Calculated values of minimum optical phonon frequency, volume per atom, Poisson's ratio and shear modulus for 6 crystals that contain antimony follow. Method: PBE. Program: unnamed code.

```
crystal     structure  min. optical phonon at Γ (cm⁻¹)  volume per atom (Å³)  Poisson's ratio  shear modulus (GPa)
RuSb2            Pnnm                               86                  21.9             0.23                 77.8
Ga3In2Sb5          C2                               53                  32.5             0.25                 24.3
In2BSb2P         P3m1                               33                  26.8             0.30                 24.4
InBSbP            R3m                               65                  22.3             0.23                 44.3
Al2GaInSb4      P-4m2                               41                  31.6             0.26                 26.1
ZnCdSb4          F222                               31                  30.6             0.28                 16.1
```

As a rule, the minimum optical phonon frequency is lower where the Poisson's ratio is higher. Against this, In2BSb2P has a higher Poisson's ratio than ZnCdSb4 (0.30 against 0.28) but a higher minimum optical phonon frequency (33 cm⁻¹ against 31 cm⁻¹).